### Table of calculated surface energy and mean nearest-neighbour distance for films that contain nickel

For 16 films that contain nickel, the surface energy and mean nearest-neighbour distance were calculated with PBE using CP2K. The results are collected in the following table.

```
crystal         crystal structure    film  surface energy (J/m²)  mean nearest-neighbour distance (Å)
CoNiSi2(010)               Pmc2_1   5.8 Å                  3.000                                 2.23
NiSi(100)                    Pnma  10.2 Å                  2.129                                 2.29
CoNiSiGe(100)                P2_1   9.0 Å                  0.869                                 2.34
NiSi2(111)               fluorite  15.6 Å                  1.040                                 2.34
NiS(10-10)              NiAs type  14.9 Å                  0.504                                 2.35
NiGe(010)                    Pnma   7.0 Å                  1.422                                 2.36
NiPtSi(110)                 I-4m2   3.9 Å                  1.573                                 2.38
AlNi(001)                   P2_13   4.6 Å                  1.804                                 2.38
ZrNiSi2(100)               Pmn2_1   9.6 Å                  1.353                                 2.44
NiPdGe(001)                P4/nmm  12.4 Å                  1.046                                 2.46
Al3Ni2Cu(010)                Cmmm  12.3 Å                  1.502                                 2.49
Al2NiRu(110)               P4/mmm   8.4 Å                  1.946                                 2.51
Ni2Mo(001)                   Immm  15.2 Å                  2.557                                 2.54
NiPtW(010)                   Imm2   3.8 Å                  2.871                                 2.56
YNi(010)                     Pnma   6.2 Å                  1.290                                 2.62
NiAuSn2(10-10)              P-3m1  10.9 Å                  0.763                                 2.64
```

In this table, the surface energy shows no clear dependence on the mean nearest-neighbour distance. The largest mean nearest-neighbour distance in the table belongs to NiAuSn2(10-10) (2.64 Å), the smallest to CoNiSi2(010) (2.23 Å).